The following table collects minimum direct gap, electron affinity and ionisation energy for 7 films with (11-20) faces. These are calculated values, obtained with PW91 using VASP. Before these calculations, the structures had been relaxed with another method, PBEsol.

```
crystal,crystal structure,film,minimum direct gap (eV),electron affinity (eV),ionisation energy (eV)
GaInAs2(11-20),R3m,6.2 Å,0.684,4.664,5.0
AlGa4Sb5(11-20),R3m,8.7 Å,1.025,4.025,4.6
SnPbTeS(11-20),R3m,6.5 Å,0.522,4.018,4.4
GaInSbAs(11-20),R3m,8.6 Å,0.818,3.986,4.8
Al2CS(11-20),R3m,6.9 Å,1.189,3.756,4.9
SiGe4Sn(11-20),P3m1,"8.2 Å, H-capped",1.194,3.585,4.6
Si(11-20),P6_3/mmc,"9.6 Å, H-capped",1.656,3.489,4.8
```

In this table the minimum direct gap and the ionisation energy show no clear relation to each other.